# Values of mean nearest-neighbour distance and surface energy for films with (010) faces

Below are 8 films with (010) faces. Their mean nearest-neighbour distance and surface energy come from calculations with PET-OMat-S, run in UPET 0.3.1.

<table>
<tr><th>crystal</th><th>crystal structure</th><th>film</th><th>mean nearest-neighbour distance (Å)</th><th>surface energy (J/m²)</th></tr>
<tr><td>TaW(010)</td><td>P2/m</td><td>15.9 Å</td><td>2.7294</td><td>2.693</td></tr>
<tr><td>CrMo(010)</td><td>Cmmm</td><td>12.8 Å</td><td>2.5434</td><td>2.701</td></tr>
<tr><td>ZrRuP(010)</td><td>Pnma</td><td>5.8 Å</td><td>2.4677</td><td>2.176</td></tr>
<tr><td>CoNiCu(010)</td><td>Imm2</td><td>7.2 Å</td><td>2.4487</td><td>2.175</td></tr>
<tr><td>Al3Ni(010)</td><td>Pnma</td><td>11.1 Å</td><td>2.4184</td><td>1.437</td></tr>
<tr><td>TaMo3N4(010)</td><td>C2/m</td><td>4.3 Å</td><td>2.0922</td><td>2.259</td></tr>
<tr><td>HfVO4(010)</td><td>Cmmm</td><td>13.2 Å</td><td>1.9531</td><td>0.762</td></tr>
<tr><td>CaC2(010)</td><td>C2/c</td><td>8.2 Å</td><td>1.6762</td><td>0.858</td></tr>
</table>

For most crystals here, the mean nearest-neighbour distance and the surface energy change in the same direction. A larger mean nearest-neighbour distance usually comes with a higher surface energy. Not every pair fits. Compare CoNiCu(010) (mean nearest-neighbour distance 2.4487 Å, surface energy 2.175 J/m²) with TaMo3N4(010) (mean nearest-neighbour distance 2.0922 Å, surface energy 2.259 J/m²). The mean nearest-neighbour distance is larger for CoNiCu(010), and yet the surface energy is lower. The largest mean nearest-neighbour distance in this set belongs to TaW(010), and the smallest mean nearest-neighbour distance belongs to CaC2(010). Their values are 2.7294 Å and 1.6762 Å.